## Table of volume per atom and net spin moment per atom for crystals that contain manganese

We have now calculated the volume per atom and net spin moment per atom for 11 crystals that contain manganese, using PBE+U in VASP, and the results are collected in the table.

| crystal | structure | volume per atom (Å³) | net moment per atom (μB) |
|---|---|---|---|
| Rb6MnFeO5 | Cm | 24.08 | 0.08 |
| Cs2MnCuF6 | R3m | 17.47 | 0.10 |
| K2LiMn3F12 | C2/m | 15.51 | 0.22 |
| Sr5MnCo2O10 | Cm | 14.32 | 0.61 |
| Sr4MnRuO8 | Cmmm | 14.15 | 0.07 |
| VMnAgO5 | Pmn2_1 | 13.96 | 0.38 |
| Ba2NbMnO6 | I4/mmm | 13.89 | 0.00 |
| SrLiMn2F11 | I4/mcm | 13.80 | 0.40 |
| LiMnAgF6 | P-3 | 13.20 | 0.33 |
| Mn3Pd2O8 | R-3m | 12.16 | 0.00 |
| Nb2MnInO8 | C2/c | 12.04 | 0.33 |

The volume per atom is largest for Rb6MnFeO5 and smallest for Nb2MnInO8, with values of 24.08 Å³ and 12.04 Å³. As far as this table goes, the volume per atom and the net spin moment per atom look unrelated. Sr5MnCo2O10 and Sr4MnRuO8 have almost the same volume per atom (14.32 Å³ and 14.15 Å³), but their net spin moment per atom differs clearly, 0.61 μB against 0.07 μB.